# Computed mean nearest-neighbour distance and maximum zone-centre phonon frequency without LO shift for a set of crystals that contain tin

The following data cover 11 crystals that contain tin. For each crystal they give the mean nearest-neighbour distance and maximum zone-centre phonon frequency without LO shift, calculated with r2SCAN in the unnamed plane-wave code.

\begin{tabular}{lrr}
\hline
crystal & mean nearest-neighbour distance (Å) & max. phonon at Γ, no LO shift (cm⁻¹) \\
\hline
BaSn3 (Cu3Au type) & 3.5132 & 133.44 \\
Ti3Sn (Cu3Au type) & 2.9369 & 249.26 \\
TiSn (NiAs type) & 2.8131 & 260.99 \\
Hg2SnS3 (P-3m1) & 2.7772 & 204.92 \\
Fe2IrSn (F-43m) & 2.6649 & 215.43 \\
Ca6SnBiN2 (Fm-3m) & 2.6436 & 397.40 \\
SnS (Pnma) & 2.6341 & 295.22 \\
SiGe4Sn3 (P3m1) & 2.5398 & 369.45 \\
SnC (zinc blende) & 2.1863 & 559.64 \\
Zn2GeSnO6 (R3) & 1.9351 & 665.05 \\
SiSn2PbO8 (Cmmm) & 1.9224 & 786.35 \\
\hline
\end{tabular}

In most cases, a higher maximum zone-centre phonon frequency without LO shift goes with a smaller mean nearest-neighbour distance. The trend does not hold for Ti3Sn relative to Hg2SnS3. The maximum zone-centre phonon frequency without LO shift is higher for Ti3Sn (249.26 cm⁻¹) than for Hg2SnS3 (204.92 cm⁻¹). The mean nearest-neighbour distance of Ti3Sn (2.9369 Å) is nonetheless larger than that of Hg2SnS3 (2.7772 Å). At 786.35 cm⁻¹, the maximum zone-centre phonon frequency without LO shift of SiSn2PbO8 is the highest in the set. At 133.44 cm⁻¹, that of BaSn3 is the lowest.